## Worked example: lattice parameter b and lattice parameter a of crystals of space group Pmmm that contain silicon

Consider the following 6 crystals of space group Pmmm that contain silicon. Their lattice parameter b and lattice parameter a were calculated using the unnamed plane-wave code at the r2SCAN+rVV10 level, and the results are given in the table. We should add that the mean atomic mass comes from the formula of each crystal rather than from the calculations. Calculations of this sort leave open whether all of these crystals can be made. Some of them exist only on paper.

```
crystal	mean atomic mass (u)	b (Å)	a (Å)
Co2PtRuSi8	53.2	5.803	3.7757
Co2IrRuSi8	53.0	5.788	3.7577
Co2PdRuSi8	45.8	5.855	3.7589
Co2NiRuSi8	41.9	5.547	3.7499
ZrHfSi2O8	37.8	6.425	2.9627
SiGe3O8	31.2	6.126	2.8193
```

- As a general tendency, where the lattice parameter a is larger, the mean atomic mass is higher too.
- This does not hold for every pair. Although the lattice parameter a of Co2PdRuSi8 (3.7589 Å) is larger than that of Co2IrRuSi8 (3.7577 Å), the mean atomic mass of Co2PdRuSi8 is lower: 45.8 u against 53.0 u.
- A near match in lattice parameter a between Co2IrRuSi8 and Co2NiRuSi8 (3.7577 Å against 3.7499 Å) does not carry over to the mean atomic mass, which is 53.0 u for Co2IrRuSi8 and 41.9 u for Co2NiRuSi8.